How crystals that contain vanadium compare in band gap and effective hole mass

What follows are the calculated band gap and effective hole mass of 10 crystals that contain vanadium. The method was PBE, and the program was GPAW 26.7.0. No calculation was needed for the mean atomic mass. The chemical formula fixes it.

```
crystal       structure  mean atomic mass (u)  band gap (eV)  hole mass (mₑ)
VAlCd4O8           P2/m                  46.8          0.429            0.72
VCoSi      half-Heusler                  46.0          0.577            0.72
Na3VP2Cl2          Fmm2                  31.6          0.621            1.17
Ca2VBiO6           I4/m                  43.6          0.627            0.30
V3Sb3N8              Pm                  45.0          0.722            0.75
MgV2GeO8           Amm2                  27.2          0.796            1.68
KVCu2Se4           Ama2                  66.6          0.822            0.89
NbVO5            Pmc2_1                  32.0          1.479            3.67
TaVO5                Cm                  44.6          1.635            2.22
KSrVO4             Pnma                  34.5          3.737            2.29
```

Crystals with a larger effective hole mass tend to have a larger band gap as well. Na3VP2Cl2 and V3Sb3N8 break the pattern. The effective hole mass of Na3VP2Cl2, 1.17 mₑ, is larger than the 0.75 mₑ of V3Sb3N8. Even so, its band gap is smaller: 0.621 eV against 0.722 eV. At the top of the effective hole mass scale sits NbVO5, with 3.67 mₑ. At the bottom sits Ca2VBiO6, with 0.30 mₑ. On average, the effective hole mass is 1.81 mₑ for the 6 crystals that contain oxygen. For the rest, it is 0.88 mₑ.

Whether all of these crystals can be made is a question these calculations leave open. Some exist only on paper.